For 8 films that contain rubidium, I calculated the mean nearest-neighbour distance and surface energy with PET-OMAD-S in UPET. The results are in the table below.

```
crystal           crystal structure    film  mean nearest-neighbour distance (Å)  surface energy (J/m²)
Rb2SbCl6(111)                 Fm-3m   5.8 Å                                 2.71                  0.052
RbK2Cl3(010)                   Immm   6.4 Å                                 3.11                  0.117
CsRbCl2(10-10)                P-3m1   8.0 Å                                 3.20                  0.148
Rb2PdC2(11-20)                P-3m1   5.3 Å                                 2.08                  0.161
RbKS3(100)                   Cmc2_1  11.0 Å                                 2.51                  0.257
RbInTe2(101)                 I4/mcm   8.5 Å                                 2.96                  0.321
RbBa2PCl2(11-20)              P-6m2   4.5 Å                                 3.04                  0.329
Rb2Pd3Se4(010)                 Fddd   8.3 Å                                 2.64                  0.704
```

- In the table, Rb2Pd3Se4(010) has the highest surface energy and Rb2SbCl6(111) the lowest surface energy, with values of 0.704 J/m² and 0.052 J/m² respectively.
- I see no clear relation between the mean nearest-neighbour distance and the surface energy in this table.
- Taking separately the 4 crystals that contain chlorine, I find a mean surface energy of 0.162 J/m², compared with 0.361 J/m² for the other crystals.